Crystals of space group I-42d: mean nearest-neighbour distance and birefringence

This table collects calculated mean nearest-neighbour distance and birefringence for 8 crystals of space group I-42d. The calculations were carried out in the unnamed plane-wave code with r2SCAN.

```
crystal  mean nearest-neighbour distance (Å)  birefringence, extraordinary less ordinary index
Hf2GeN4                                1.916                                              0.10
SnS2                                   2.411                                              0.07
LiAlS2                                 2.305                                              0.03
LiAlO2                                 1.822                                              0.02
CaLa2S4                                2.885                                              0.01
CuPN2                                  1.760                                             -0.03
AgPN2                                  1.831                                             -0.06
AlAgS2                                 2.336                                             -0.08
```

Knowing the birefringence of a crystal in this table does not say much about its mean nearest-neighbour distance. The birefringence is highest for Hf2GeN4, at 0.10, and lowest for AlAgS2, at -0.08.